This memo covers 8 point defects in crystals that contain aluminium. For each one the table gives distance to the site's neighbours, substitution energy and change in volume per atom, as calculated with PBEsol in Quantum ESPRESSO 7.5.

\begin{tabular}{lrrrrr}
\hline
crystal & crystal structure & defect & mean distance to neighbours (Å) & substitution energy (eV) & change in volume (\%) \\
\hline
Al3InN4 & P3m1 & Ti-doped, cell of 32 atoms & 1.934 & -2.761 & -1.4 \\
AlGaCu2O4 & P-3m1 & Si-doped, cell of 32 atoms & 1.822 & -0.472 & -0.9 \\
SrAlSi & P-6m2 & Ga-doped, cell of 24 atoms & 2.430 & -0.226 & -0.4 \\
ZrAl3 & Cu3Au type & Hf-doped, cell of 32 atoms & 2.870 & 0.403 & -0.1 \\
Al7CuRu8 & I4/mmm & Zn-doped, cell of 32 atoms & 2.574 & 1.655 & 0.0 \\
V2AlO4 & Imma & Ti-doped, cell of 28 atoms & 2.048 & -1.413 & 0.2 \\
LaAlTe3 & I-4m2 & Sr-doped, cell of 25 atoms & 3.194 & 0.671 & 0.7 \\
AlAgO2 & P6\_3/mmc & P-doped, cell of 32 atoms & 2.443 & 6.070 & 5.1 \\
\hline
\end{tabular}

The substitution energy is highest for P-doped AlAgO2, at 6.070 eV, and lowest for Ti-doped Al3InN4, at -2.761 eV. In most cases a larger change in volume per atom goes along with a higher substitution energy. Ti-doped V2AlO4 and Ga-doped SrAlSi are a case where it does not hold. Ti-doped V2AlO4 has 0.2 % for change in volume per atom and Ga-doped SrAlSi has -0.4 %, yet the substitution energy of Ti-doped V2AlO4 is lower, at -1.413 eV against -0.226 eV.

All defects here are neutral. Energies refer to atoms exchanged with the pure elements.